The table lists 14 point defects in crystals that contain tin with their maximum atomic spin moment, change in volume per atom and distance to the site's neighbours, calculated with PBEsol in the unnamed code.

```
crystal     crystal structure                                                             defect  max. spin moment of an atom (μB)  change in volume (%)  mean distance to neighbours (Å)
Co2AuSn                  Pmmm  Fe-doped, +1% biaxial strain in the (100) plane, cell of 32 atoms                             2.404                 0.223                            2.734
Mn3SnC                  Pm-3m                                         Cl-doped, cell of 35 atoms                             1.003                 2.568                            2.058
SrSnO3                   Imma                                                            4.17% P                             0.426                 3.762                            2.375
MnCo2Sn               Heusler                                                           12.5% Ga                             3.190                -1.582                            2.474
Cu2ZnSnSe4              I-42m                                         Nb-doped, cell of 40 atoms                             0.524                -0.642                            2.466
Ge3Sn3N8                   C2                                                           8.33% Al                             0.152                 0.251                            1.874
CaSnO3                    R-3                                                             25% Ga                             0.158                -2.142                            2.030
Al4SnO8                  C2/m                                                           8.33% Pb                             0.130                 4.982                            2.278
Mn3Sn                P6_3/mmc                                         Pb-doped, cell of 24 atoms                             1.646                 0.888                            2.736
CuSnF6                    P-1                                         Pb-doped, cell of 32 atoms                             0.758                 1.714                            2.111
Sr2RuSnO6                I4/m                                          V-doped, cell of 40 atoms                             0.980                -0.810                            1.912
MnPtSn           half-Heusler                                         Zn-doped, cell of 24 atoms                             3.652                 0.402                            2.651
Ge3Sn                    P3m1                                         Mn-doped, cell of 36 atoms                             3.151                -0.646                            2.521
AuSn                NiAs type                                         Re-doped, cell of 32 atoms                             1.510                -1.383                            2.717
```

The largest maximum atomic spin moment in the table is found for Zn-doped MnPtSn (3.652 μB), the smallest for Al4SnO8 with 8.33% Pb (0.130 μB). A tendency is seen for the distance to the site's neighbours to be larger in crystals whose maximum atomic spin moment is larger. An exception is V-doped Sr2RuSnO6: its maximum atomic spin moment is larger than that of Al4SnO8 with 8.33% Pb (0.980 μB against 0.130 μB), yet its distance to the site's neighbours is smaller (1.912 Å against 2.278 Å). Averaged over the 4 crystals that contain oxygen, the maximum atomic spin moment is 0.423 μB. Over the remaining crystals it is 1.799 μB.